**A comparison of defect formation energy and maximum shift of a host atom across boron vacancies**

For this report I calculated the defect formation energy and maximum shift of a host atom of 11 boron vacancies, using PBEsol in VASP 6.6.1, and the results are gathered in the table below.

| crystal | crystal structure | defect | defect formation energy (eV) | max. shift of a host atom (Å) |
|---|---|---|---|---|
| NbMoB4 | Pmmm | B vacancy (site 1 of 2), cell of 23 atoms | 0.17 | 0.077 |
| GaBP2 | P3m1 | B vacancy, cell of 35 atoms | 0.79 | 1.771 |
| B5SbAs4 | R3m | B vacancy (site 3 of 5), cell of 29 atoms | 2.24 | 0.063 |
| Re3WB8 | Imm2 | B vacancy (site 4 of 4), cell of 23 atoms | 3.29 | 0.073 |
| B2PN | Cm | B vacancy (site 6 of 6), cell of 23 atoms | 2.76 | 0.490 |
| Ga3BSbP3 | P3m1 | B vacancy, cell of 31 atoms | -2.61 | 1.629 |
| B5P4N | Cm | B vacancy (site 3 of 5), cell of 29 atoms | 1.61 | 0.405 |
| VB2 | P6/mmm | B vacancy, cell of 23 atoms | 0.99 | 0.049 |
| YRu3B2 | P6/mmm | B vacancy, cell of 35 atoms | 2.42 | 0.125 |
| B2Te5 | I4/m | B vacancy, cell of 27 atoms | 1.24 | 0.122 |
| Mg3B2O6 | Pnnm | B vacancy, cell of 43 atoms | 10.57 | 0.143 |

For these crystals, the defect formation energy and the maximum shift of a host atom seem to vary independently of each other. The B vacancy in Mg3B2O6 comes out with the highest defect formation energy in the table, 10.57 eV, whilst the B vacancy in Ga3BSbP3 has the lowest defect formation energy, -2.61 eV.